Calculated surface energy, ionisation energy and band gap for films with (110) faces

I calculated the surface energy, ionisation energy and band gap of 17 films with (110) faces with r2SCAN, using VASP, and the values are collected in the table below.

```json
[
  {"crystal": "SrCl2(110)", "crystal structure": "fluorite", "film": "22.0 Å", "surface energy (J/m²)": 0.330, "ionisation energy (eV)": 6.5, "band gap (eV)": 5.4},
  {"crystal": "LuPO4(110)", "crystal structure": "I4_1/amd", "film": "9.6 Å", "surface energy (J/m²)": 1.139, "ionisation energy (eV)": 7.8, "band gap (eV)": 5.3},
  {"crystal": "CsTlICl(110)", "crystal structure": "P4mm", "film": "3.4 Å", "surface energy (J/m²)": 0.114, "ionisation energy (eV)": 5.1, "band gap (eV)": 3.3},
  {"crystal": "CuSi2N3(110)", "crystal structure": "Cmc2_1", "film": "4.7 Å", "surface energy (J/m²)": 1.666, "ionisation energy (eV)": 5.5, "band gap (eV)": 3.0},
  {"crystal": "ZnS(110)", "crystal structure": "zinc blende", "film": "7.6 Å", "surface energy (J/m²)": 0.539, "ionisation energy (eV)": 6.3, "band gap (eV)": 3.0},
  {"crystal": "MgZnSe2(110)", "crystal structure": "I-42d", "film": "8.2 Å", "surface energy (J/m²)": 0.473, "ionisation energy (eV)": 6.3, "band gap (eV)": 2.9},
  {"crystal": "Na2Se(110)", "crystal structure": "antifluorite", "film": "19.3 Å", "surface energy (J/m²)": 0.402, "ionisation energy (eV)": 4.8, "band gap (eV)": 2.5},
  {"crystal": "ScN(110)", "crystal structure": "zinc blende", "film": "6.8 Å", "surface energy (J/m²)": 1.720, "ionisation energy (eV)": 3.7, "band gap (eV)": 1.9},
  {"crystal": "MgSiAs2(110)", "crystal structure": "I-42d", "film": "4.2 Å", "surface energy (J/m²)": 0.635, "ionisation energy (eV)": 5.6, "band gap (eV)": 1.4},
  {"crystal": "InN(110)", "crystal structure": "zinc blende", "film": "3.5 Å", "surface energy (J/m²)": 1.287, "ionisation energy (eV)": 5.6, "band gap (eV)": 1.4},
  {"crystal": "MgGeP2(110)", "crystal structure": "I-42d", "film": "8.2 Å", "surface energy (J/m²)": 0.825, "ionisation energy (eV)": 5.6, "band gap (eV)": 1.3},
  {"crystal": "HgTe(110)", "crystal structure": "zinc blende", "film": "6.9 Å", "surface energy (J/m²)": 0.171, "ionisation energy (eV)": 5.1, "band gap (eV)": 1.0},
  {"crystal": "Ba2FeBiO6(110)", "crystal structure": "Fm-3m", "film": "8.7 Å", "surface energy (J/m²)": 0.777, "ionisation energy (eV)": 5.1, "band gap (eV)": 0.9},
  {"crystal": "SnTe(110)", "crystal structure": "rock salt", "film": "9.1 Å", "surface energy (J/m²)": 0.207, "ionisation energy (eV)": 4.6, "band gap (eV)": 0.7},
  {"crystal": "GaSb(110)", "crystal structure": "zinc blende", "film": "11.0 Å", "surface energy (J/m²)": 0.571, "ionisation energy (eV)": 4.7, "band gap (eV)": 0.7},
  {"crystal": "NbN(110)", "crystal structure": "I4_1md", "film": "9.3 Å", "surface energy (J/m²)": 2.946, "ionisation energy (eV)": 3.0, "band gap (eV)": 0.5},
  {"crystal": "Ge3C2(110)", "crystal structure": "Imm2", "film": "11.4 Å", "surface energy (J/m²)": 1.707, "ionisation energy (eV)": 4.8, "band gap (eV)": 0.3}
]
```

There is a loose tendency for crystals with a larger band gap to have a higher ionisation energy too. ScN(110) and Ba2FeBiO6(110) don't fit the trend. Although ScN(110) has the larger band gap (1.9 eV versus 0.9 eV), its ionisation energy is lower: 3.7 eV against 5.1 eV. CsTlICl(110) and MgSiAs2(110) likewise do not fit. Although the band gap of CsTlICl(110) is larger (3.3 eV versus 1.4 eV), CsTlICl(110) has an ionisation energy of 5.1 eV, which is lower than the 5.6 eV I got for MgSiAs2(110). SrCl2(110) comes out on top in band gap at 5.4 eV, while Ge3C2(110) sits at the bottom with 0.3 eV.